Distance to the site's neighbours, density of states near the Fermi level and change in volume per atom for gallium-doped crystals that contain germanium

We start from a table of 16 gallium-doped crystals that contain germanium. For each one it gives the distance to the site's neighbours, density of states near the Fermi level and change in volume per atom, as calculated with PBEsol in the unnamed plane-wave code.

\begin{tabular}{lrrrrr}
\hline
crystal & crystal structure & defect & mean distance to neighbours (Å) & DOS within 0.4 eV of the Fermi level (states/eV per atom) & change in volume (\%) \\
\hline
Fe2SiGe & P-6m2 & Ga-doped, cell of 36 atoms & 2.43 & 0.76 & 0.8 \\
CaNiGe & P4/nmm & Ga-doped, cell of 24 atoms & 2.42 & 0.74 & 0.5 \\
Pd2SiGe & Pmc2\_1 & Ga-doped, cell of 32 atoms & 2.66 & 0.26 & 0.3 \\
Pt4Si3Ge & Pm & Ga-doped, cell of 32 atoms & 2.67 & 0.25 & 0.3 \\
Hf2Ge & I4/mcm & Ga-doped, cell of 24 atoms & 2.77 & 0.51 & 0.2 \\
TiVSiGe & Pm & Ga-doped, −0.8\% biaxial strain in the (010) plane, cell of 24 atoms & 2.74 & 0.69 & 0.2 \\
PdPt3Si2Ge2 & Pm & Ga-doped, cell of 32 atoms & 2.66 & 0.25 & 0.2 \\
FeCo2Ge & Heusler & Ga-doped, cell of 32 atoms & 2.46 & 1.05 & 0.0 \\
Co3NiSi3Ge & R3 & Ga-doped, cell of 32 atoms & 2.57 & 0.33 & -0.1 \\
Ti2SiGe & P2/m & Ga-doped, +1.5\% biaxial strain in the (001) plane, cell of 24 atoms & 2.79 & 0.63 & -0.2 \\
Pd2Pt2Si3Ge & Pm & Ga-doped, cell of 32 atoms & 2.64 & 0.26 & -0.3 \\
PtGe & Pnma & Ga-doped, cell of 32 atoms & 2.59 & 0.26 & -0.3 \\
Si6GeC & R3m & Ga-doped, cell of 32 atoms & 2.28 & 0.12 & -0.4 \\
Ge3Sn & Fmm2 & Ga-doped, cell of 32 atoms & 2.47 & 0.13 & -1.5 \\
Si5Ge5Pb2 & P3m1 & Ga-doped, cell of 36 atoms & 2.35 & 0.10 & -2.1 \\
Si3Ge3Sn2C2 & R3m & Ga-doped, cell of 30 atoms & 1.98 & 0.17 & -2.1 \\
\hline
\end{tabular}

The highest density of states near the Fermi level in the table is that of Ga-doped FeCo2Ge, at 1.05 states/eV per atom. At the other end stands Ga-doped Si5Ge5Pb2, with 0.10 states/eV per atom. If we order the crystals by change in volume per atom, the density of states near the Fermi level mostly increases along the list as well.

Not every pair follows this. Although Ga-doped Pt4Si3Ge has a larger change in volume per atom than Ga-doped Ti2SiGe (0.3 % against -0.2 %), its density of states near the Fermi level is lower (0.25 states/eV per atom against 0.63 states/eV per atom). The trend also fails for Ga-doped Pd2SiGe and Ga-doped FeCo2Ge: Ga-doped Pd2SiGe has the larger change in volume per atom of the two (0.3 % against 0.0 %), but its density of states near the Fermi level is lower, 0.26 states/eV per atom compared with 1.05 states/eV per atom for Ga-doped FeCo2Ge.